Maximum gap near the Fermi level and change in volume per atom in point defects in crystals that contain gallium from calculations

Here, 14 point defects in crystals that contain gallium are listed with their maximum gap near the Fermi level and change in volume per atom. Each value was computed with PBEsol in VASP 6.6.1.

```
crystal,crystal structure,defect,max. gap near the Fermi level (eV),change in volume (%)
AlGaO3,R-3,"Sn-doped, cell of 40 atoms",3.25,2.934
GaAlN2,P-4m2,12.5% Ge,2.68,0.362
Ga2O3,C2/m,"Al-doped, cell of 30 atoms",2.38,-0.746
Ga3InO6,R3,"Mg-doped, cell of 40 atoms",2.27,0.647
Al5Ga3N8,P3m1,16.7% Si,2.07,-0.459
GaAl3N4,Cm,"8.33% Pb, +2.4% biaxial strain in the (001) plane",1.65,2.068
InGaZnO4,R3m,"Sr-doped, cell of 28 atoms",1.38,2.782
Al2GaAsP2,Imm2,"Sn-doped, cell of 30 atoms",1.28,1.237
Al2Ga3As2P3,Cm,16.7% Mg,1.25,0.882
AlGaS3,R-3,25% Si,1.19,-0.562
Al2GaIn2P5,R3m,"Si-doped, cell of 30 atoms",1.07,0.558
Ga6AsP5,P3m1,"Se-doped, cell of 36 atoms",0.88,1.441
AgGaS2,I-42d,"I-doped, cell of 32 atoms",0.80,3.896
Al2GaSb3,P3m1,"Sn-doped, cell of 24 atoms",0.48,0.061
```

Among these crystals, the change in volume per atom is largest for I-doped AgGaS2, with 3.896 %. It is smallest for Al-doped Ga2O3, with -0.746 %. In this table, the change in volume per atom and the maximum gap near the Fermi level are not clearly related.